# Lattice parameter a and bulk modulus in crystals of space group Pa-3 that contain sulfur, calculated values

Each row gives one of 6 crystals of space group Pa-3 that contain sulfur, with the lattice parameter a and bulk modulus calculated with PBE in VASP.

<table>
<tr><th>crystal</th><th>a (Å)</th><th>bulk modulus (GPa)</th></tr>
<tr><td>FeS2</td><td>5.404</td><td>157</td></tr>
<tr><td>RuS2</td><td>5.646</td><td>173</td></tr>
<tr><td>OsS2</td><td>5.665</td><td>197</td></tr>
<tr><td>ZnS2</td><td>5.997</td><td>70</td></tr>
<tr><td>SnS2</td><td>6.391</td><td>72</td></tr>
<tr><td>CdS2</td><td>6.404</td><td>57</td></tr>
</table>

CdS2 has the largest lattice parameter a in the table (6.404 Å). The smallest belongs to FeS2 (5.404 Å). The lattice parameter a mostly falls as the bulk modulus rises across the table. OsS2 has a higher bulk modulus than FeS2 (197 GPa against 157 GPa). Its lattice parameter a, at 5.665 Å, is nevertheless larger than the 5.404 Å of FeS2.